# The shortest interatomic distance, volume per atom and density of crystals that contain oxygen

The following table contains the shortest interatomic distance, volume per atom and density of 10 crystals that contain oxygen. These values were obtained by calculation with PBEsol, run in the unnamed plane-wave code. No calculation was needed for the mean atomic mass, which was derived from the formula of each crystal.

```
crystal    structure  shortest distance (Å)  volume per atom (Å³)  density (g/cm³)  mean atomic mass (u)
Al2O3           Amm2                   1.75                 12.49              2.7                  20.4
CrO2          rutile                   1.88                  9.29              5.0                  28.0
Ca3SiO          Imma                   2.34                 20.23              2.7                  32.9
MgSnO3           R-3                   2.04                 11.35              5.6                  38.2
Zn3InGaO6        R3m                   1.90                 11.75              6.1                  43.3
BaTiO3           R3m                   1.88                 12.69              6.1                  46.6
LiTaO3           R3c                   1.92                 10.49              7.5                  47.2
LaGaO3          R-3c                   1.97                 11.69              7.3                  51.3
IrO2            Pa-3                   1.99                  9.58             12.9                  74.7
Ba3PbO         Pm-3m                   2.71                 31.72              6.7                 127.0
```

The density and the mean atomic mass generally rose together: a higher density mostly went with a higher mean atomic mass. One exception was LiTaO3, whose density of 7.5 g/cm³ was higher than the 6.7 g/cm³ of Ba3PbO, while its mean atomic mass, 47.2 u, was lower than that of Ba3PbO, 127.0 u. Despite its heavier atoms, Ba3PbO had a lower density than LiTaO3. This followed entirely from the space they occupied: the volume per atom was 31.72 Å³ for Ba3PbO and 10.49 Å³ for LiTaO3.